Maximum atomic spin moment, degree of spin polarisation near the Fermi level and density of states near the Fermi level across crystals that contain hafnium

For 13 crystals that contain hafnium, we calculated the maximum atomic spin moment, degree of spin polarisation near the Fermi level and density of states near the Fermi level with PBEsol in GPAW, and the results are gathered in the table below. It is worth remembering that not all crystals considered here are known to be makeable. Calculations of this kind cannot settle that, and some exist only on paper.

```
crystal,structure,max. spin moment of an atom (μB),degree of spin polarisation (%),DOS within 0.2 eV of the Fermi level (states/eV per atom)
Zr2HfCr,Pmmm,2.10,17,1.48
HfCo3,Cu3Au type,1.01,70,1.24
HfMn,CsCl type,0.87,68,1.17
HfCr,WC type,2.03,24,0.95
HfFeCoNi,Pmm2,2.55,66,0.94
Hf2VCN2,I4mm,0.47,22,0.55
Hf3V2N5,Immm,1.08,31,0.54
HfTiAg3,P4mm,0.38,5,0.50
BaHfFe2O6,R32,2.64,61,0.45
HfTaCrN3,Imm2,2.05,2,0.41
HfVCu2O4,P4/mmm,2.01,36,0.35
HfRuPb2O6,I4/m,1.35,85,0.30
Sr2HfRuO6,C2/m,1.38,93,0.27
```

Knowing the maximum atomic spin moment of a crystal here tells us little about its density of states near the Fermi level. The maximum atomic spin moment of HfCr (2.03 μB) is close to that of HfTaCrN3 (2.05 μB). Their density of states near the Fermi level, however, is quite different, 0.95 states/eV per atom for HfCr and 0.41 states/eV per atom for HfTaCrN3. The maximum atomic spin moment ranges from 0.38 μB for HfTiAg3 up to 2.64 μB for BaHfFe2O6.